This table lists the net spin moment per atom outside the frozen 4f shells and formation energy of 10 crystals of four elements. All values were calculated with PBE in VASP 6.6.1.

| crystal | net moment per atom, without frozen 4f (μB) | formation energy (eV/atom) |
|---|---|---|
| Sm2Mn6Fe11C3 (R-3m) | 1.383 | -0.03 |
| Tb2Ga3Fe14C2 (C2/m) | 1.222 | -0.14 |
| Sm3Dy2Mn3C (P6_3/mcm) | 1.053 | 0.20 |
| ErFe4Co5Ge4 (I4/mcm) | 0.548 | -0.24 |
| Dy3Cr2Si2As (Cmcm) | 0.502 | -0.66 |
| TmV4Co4Ni4 (I4/mmm) | 0.008 | -0.10 |
| HoCoPdSn3 (Pbcm) | 0.000 | -0.46 |
| Tm2Ni2Pt7Ge3 (C2/c) | 0.000 | -0.71 |
| Sm3GaNiS7 (P6_3) | 0.000 | -1.77 |
| Tb3Tl2Ni2P4 (P-3m1) | 0.000 | -0.92 |

The formation energy and the net spin moment per atom outside the frozen 4f shells tend to rise together in this table. A crystal with a higher formation energy will most often have a larger net spin moment per atom outside the frozen 4f shells. A few may break the pattern. The trend does not hold for every pair. Compare TmV4Co4Ni4 with ErFe4Co5Ge4. The formation energy of TmV4Co4Ni4 is -0.10 eV/atom, that of ErFe4Co5Ge4 is -0.24 eV/atom. But the net spin moment per atom outside the frozen 4f shells of TmV4Co4Ni4 is smaller, at 0.008 μB against 0.548 μB.

Split the table in two. The 3 crystals that contain carbon have a mean formation energy of 0.01 eV/atom. The others have a mean of -0.69 eV/atom. For Sm3Dy2Mn3C the formation energy is 0.20 eV/atom. No crystal in the table goes above that. For Sm3GaNiS7 it is -1.77 eV/atom, and none goes below.